Calculated transverse speed of sound, bulk modulus and maximum zone-centre phonon frequency without LO shift of crystals of space group Pmm2

In a series of UPET calculations with PET-MAD-S 1.6+D3(BJ), the transverse speed of sound, bulk modulus and maximum zone-centre phonon frequency without LO shift were determined for 14 crystals of space group Pmm2, and the table summarizes the outcome. The mean atomic mass is included for comparison. It follows from the formula and is not an outcome of the calculations.

```
crystal      mean atomic mass (u)  transverse speed of sound (km/s)  bulk modulus (GPa)  max. phonon at Γ, no LO shift (cm⁻¹)
Al4As3P                      45.5                              3.50               72.53                                420.43
Be2Cd2SeS3                   52.2                              2.54               73.78                                577.47
Al6Sb2As3P                   55.1                              3.13               65.21                                426.90
Mg2Cd2SeS3                   56.1                              2.14               58.01                                361.91
Be3HgSe2S2                   56.2                              2.76               78.32                                609.36
Mg3HgSe2S2                   61.9                              2.07               53.36                                370.10
Zn2Cd2SeS3                   66.3                              2.13               65.74                                318.32
GaInAsP                      72.6                              2.66               66.82                                325.00
Zn3HgSe2S2                   77.3                              2.00               65.81                                304.74
Cd3HgSe2S2                   95.0                              1.52               55.51                                268.45
In6Sb2As3P                   99.0                              2.09               54.55                                296.87
Cd2Hg2SeS3                  100.1                              1.40               57.22                                274.43
Zn3HgTe2Se2                 101.2                              1.90               52.54                                215.98
AlGaIn2Sb4                  101.7                              2.07               46.94                                306.86
```

As a rule, though not without exceptions, the crystals with a higher transverse speed of sound are also those with a higher maximum zone-centre phonon frequency without LO shift. An exception to the trend appears when Zn2Cd2SeS3 is compared with Mg3HgSe2S2. The transverse speed of sound of Zn2Cd2SeS3, 2.13 km/s, is higher than that of Mg3HgSe2S2, 2.07 km/s, and still its maximum zone-centre phonon frequency without LO shift is lower, 318.32 cm⁻¹ against 370.10 cm⁻¹. The transverse speed of sound of Al4As3P, 3.50 km/s, is the highest in the set, whereas that of Cd2Hg2SeS3, 1.40 km/s, is the lowest.